Crystals with the half-Heusler structure: refractive index, static permittivity, minimum optical phonon frequency and mean nearest-neighbour distance

Calculations with PBE, run in Quantum ESPRESSO, supplied the refractive index, static permittivity, minimum optical phonon frequency and mean nearest-neighbour distance of the 14 crystals with the half-Heusler structure collected in the table below.

```
crystal  long-wavelength refractive index  static relative permittivity  min. optical phonon at Γ (cm⁻¹)  mean nearest-neighbour distance (Å)
ZrPtSn                                4.2                         21.56                            159.7                                2.777
HfPtSn                                4.1                         20.64                            145.8                                2.765
TiPtSn                                4.5                         26.36                            176.2                                2.696
LiMgAs                                2.8                         12.96                            239.4                                2.688
ZrPtGe                                4.2                         21.43                            170.2                                2.684
ZrPtSi                                4.0                         20.38                            204.6                                2.653
HfPtSi                                4.0                         19.42                            176.4                                2.646
TiPtGe                                4.4                         24.84                            190.1                                2.591
TaFeSb                                4.6                         36.86                            176.2                                2.578
TiPtSi                                4.3                         23.48                            247.3                                2.553
TiCoSb                                4.5                         31.71                            227.8                                2.552
NaBeAs                                3.2                         13.30                            233.6                                2.536
LiZnP                                 3.2                         16.12                            225.6                                2.488
TiNiSi                                4.6                         28.05                            293.0                                2.415
```

At one end of the range stands ZrPtSn, whose mean nearest-neighbour distance of 2.777 Å is the largest here. At the other end is TiNiSi, with 2.415 Å. As a rule, crystals with a larger mean nearest-neighbour distance here have a lower minimum optical phonon frequency, though the pattern is not without exceptions. Not every crystal follows suit. Although LiMgAs exceeds TaFeSb in mean nearest-neighbour distance, with 2.688 Å against 2.578 Å, its minimum optical phonon frequency of 239.4 cm⁻¹ is higher than that of TaFeSb, which is 176.2 cm⁻¹. Also at odds with the trend are TiPtSi and LiZnP. The mean nearest-neighbour distance of TiPtSi is larger (2.553 Å against 2.488 Å for LiZnP), and yet LiZnP shows a minimum optical phonon frequency of 225.6 cm⁻¹ while that of TiPtSi is 247.3 cm⁻¹, so it is TiPtSi whose minimum optical phonon frequency is higher. LiMgAs and ZrPtGe are almost identical in mean nearest-neighbour distance, at 2.688 Å and 2.684 Å, yet their minimum optical phonon frequency differs clearly: 239.4 cm⁻¹ against 170.2 cm⁻¹. The series ZrPtSi 2.653 Å, ZrPtGe 2.684 Å, ZrPtSn 2.777 Å shows how the mean nearest-neighbour distance increases step by step as one element is swapped for its heavier group neighbours.